This table covers 13 crystals of space group P4mm that contain rhodium. The lattice parameter a and formation energy shown for each were computed with r2SCAN, and the runs were done in the unnamed code.

| crystal | a (Å) | formation energy (eV/atom) |
|---|---|---|
| TaAlRhRu | 3.002 | -0.7276 |
| PtRhMo2 | 2.727 | -0.1655 |
| AlRhRuW | 2.866 | -0.4974 |
| TiTaAlRh | 2.857 | -0.4838 |
| HfAlCoRh | 3.128 | -0.6856 |
| Al3CuPtRh | 3.022 | -0.7993 |
| TiTaRhRu | 2.978 | -0.6069 |
| NbAlCoRh | 2.834 | -0.5404 |
| Al3AgPtRh | 3.061 | -0.7199 |
| Al6Ni2PtRh3 | 2.953 | -0.9586 |
| TaAlCoRh | 2.839 | -0.5666 |
| NbAlRhRu | 3.007 | -0.6855 |
| TaAl3Rh2 | 2.986 | -0.7297 |

Crystals with a larger lattice parameter a mostly have a lower formation energy, though the trend is not strict. The trend does not hold for HfAlCoRh and Al6Ni2PtRh3. With 3.128 Å against 2.953 Å, HfAlCoRh has the larger lattice parameter a, and still its formation energy, at -0.6856 eV/atom, is higher than that of Al6Ni2PtRh3, at -0.9586 eV/atom. The formation energy is highest for PtRhMo2, with -0.1655 eV/atom, and lowest for Al6Ni2PtRh3, with -0.9586 eV/atom.